### Point defects in crystals that contain barium: calculated gap between filled and empty levels and maximum atomic spin moment

Calculations with PBEsol in CP2K 2026.2 provided the gap between filled and empty levels and maximum atomic spin moment of 16 point defects in crystals that contain barium, which are listed in the table below. Before these calculations, all structures were relaxed with r2SCAN.

| crystal | crystal structure | defect | gap between filled and empty levels (eV) | max. spin moment of an atom (μB) |
|---|---|---|---|---|
| BaBr2 | Pnma | Se-doped, cell of 24 atoms | 0.58 | 0.89 |
| BaTiO3 | R3m | N-doped, cell of 35 atoms | 0.56 | 0.82 |
| Ba2ZrO4 | I4/mmm | V-doped, cell of 35 atoms | 0.46 | 1.02 |
| Ba2ZnGe2O7 | P-42_1m | Sb-doped, cell of 24 atoms | 0.39 | 0.45 |
| BaAlBO3F2 | P-62c | Al vacancy, cell of 47 atoms | 0.37 | 0.77 |
| Ba2ZnAsN | P2_1/m | N interstitial, cell of 31 atoms | 0.25 | 0.40 |
| BaSc2Se4O12 | P-1 | Sc interstitial, cell of 39 atoms | 0.24 | 0.50 |
| BaTiB2O6 | R-3 | B vacancy, cell of 29 atoms | 0.10 | 0.79 |
| BaZrO3 | cubic perovskite | As-doped, cell of 40 atoms | 0.05 | 0.80 |
| BaCu3O4 | Cmmm | 16.7% Li | 0.00 | 0.54 |
| BaO2 | I4/mmm | far pair of B dopants, cell of 24 atoms | 0.00 | 0.48 |
| Ba3HfTi2O9 | Amm2 | 5.56% N | 0.00 | 0.86 |
| BaI2 | P-62m | Ba vacancy (site 1 of 2), cell of 26 atoms | 0.00 | 0.00 |
| BaSi2 | Pnma | Mn-doped, cell of 24 atoms | 0.00 | 4.41 |
| Ba2ZnWO6 | Fm-3m | W-on-Zn antisite, cell of 40 atoms | 0.00 | 1.39 |
| BaGeB2O6 | R-3 | Ga-doped, cell of 70 atoms | 0.00 | 0.09 |

Knowing the gap between filled and empty levels of a crystal in this table gives no clear indication of its maximum atomic spin moment.